### Crystals of two elements: calculated volume per atom, Young's modulus and Poisson's ratio

For 8 crystals of two elements, the table gives the volume per atom, Young's modulus and Poisson's ratio as we calculate them with SevenNet-l3i5, using SevenNet.

| crystal | volume per atom (Å³) | Young's modulus (GPa) | Poisson's ratio |
|---|---|---|---|
| SiC (rock salt) | 8.313 | 467.15 | 0.2437 |
| TiB2 (P6/mmm) | 8.583 | 435.62 | 0.2114 |
| NbN (I4_1md) | 11.074 | 360.42 | 0.2738 |
| Mn3Ga (Pm-3n) | 11.733 | 193.63 | 0.3537 |
| Cu3Ag2 (R-3m) | 14.448 | 84.50 | 0.3772 |
| FeW3 (Fm-3m) | 15.276 | 175.14 | 0.3851 |
| Y2O3 (P-4m2) | 16.052 | 108.50 | 0.3441 |
| YIn (CsCl type) | 26.835 | 23.68 | 0.4314 |

The Poisson's ratio is highest for YIn, at 0.4314, and lowest for TiB2, at 0.2114. Sorting the rows by Young's modulus shows that the Poisson's ratio mostly drops along the way, so a higher Young's modulus tends to mean a lower Poisson's ratio. SiC and TiB2 go against this tendency. The Young's modulus of SiC is higher (467.15 GPa against 435.62 GPa), yet its Poisson's ratio is higher (0.2437 against 0.2114).